I used VASP with PBE to calculate the distance to the site's neighbours and substitution energy of the 8 vanadium-doped crystals that contain silicon in this table.

```
crystal   crystal structure                                                               defect  mean distance to neighbours (Å)  substitution energy (eV)
Si2GeN4               I-42d                                            V-doped, cell of 28 atoms                            1.886                     −0.73
TaSiC2               P6_3mc                                            V-doped, cell of 32 atoms                            1.993                     −0.09
WSiC2                   R3m                                            V-doped, cell of 28 atoms                            2.005                     −0.90
MoSi2                  Fmmm  V-doped, +0.75% biaxial strain in the (110) plane, cell of 27 atoms                            2.607                      0.27
Hf5Si3N            P6_3/mcm                                            V-doped, cell of 36 atoms                            2.653                     −0.02
Ta2NbSi6               C222                                            V-doped, cell of 36 atoms                            2.661                      0.44
NbSi2                P6_422                                            V-doped, cell of 27 atoms                            2.663                      0.45
HfSi2                  Fddd                                            V-doped, cell of 36 atoms                            2.902                      0.61
```

As a rule in this table, a higher substitution energy goes together with a larger distance to the site's neighbours. One pair that does not fit is V-doped Si2GeN4 (substitution energy −0.73 eV, distance to the site's neighbours 1.886 Å) and V-doped WSiC2 (substitution energy −0.90 eV, distance to the site's neighbours 2.005 Å). The substitution energy of V-doped Si2GeN4 is higher, and still its distance to the site's neighbours is smaller. The substitution energy ranges from −0.90 eV for V-doped WSiC2 to 0.61 eV for V-doped HfSi2.

Defect energies are for neutral defects, with atoms exchanged with the pure elements.